## Table of Fermi velocity and degree of spin polarisation near the Fermi level for crystals that contain manganese

Calculations with PBEsol in GPAW gave the Fermi velocity and degree of spin polarisation near the Fermi level shown below for 10 crystals that contain manganese. The geometries used here come from an earlier relaxation with PBE.

| crystal | structure | mean Fermi velocity (×10⁵ m/s) | degree of spin polarisation (%) |
|---|---|---|---|
| MnCo2Au | Pmm2 | 2.378 | 63.3 |
| Mn2NCl | R-3m | 2.580 | 1.8 |
| VMnAs2 | P-3m1 | 2.597 | 13.0 |
| MnAuIr2 | Pmm2 | 2.695 | 1.4 |
| Mn2NF | R-3m | 2.786 | 1.9 |
| MnGaNiPt | F-43m | 4.793 | 29.5 |
| MnPd | P4/mmm | 5.863 | 37.0 |
| MnCdTe2 | P4/mmm | 6.074 | 65.8 |
| MnPtAs | half-Heusler | 6.199 | 77.2 |
| MnNiSb | half-Heusler | 7.871 | 95.8 |

Sorting by Fermi velocity shows a tendency: a higher Fermi velocity is usually paired with a higher degree of spin polarisation near the Fermi level. One exception is Mn2NF against MnCo2Au: Mn2NF has the higher Fermi velocity (2.786 ×10⁵ m/s against 2.378 ×10⁵ m/s), yet its degree of spin polarisation near the Fermi level is lower (1.9 % against 63.3 %). Of all entries, MnNiSb has the highest degree of spin polarisation near the Fermi level (95.8 %). The lowest belongs to MnAuIr2 (1.4 %).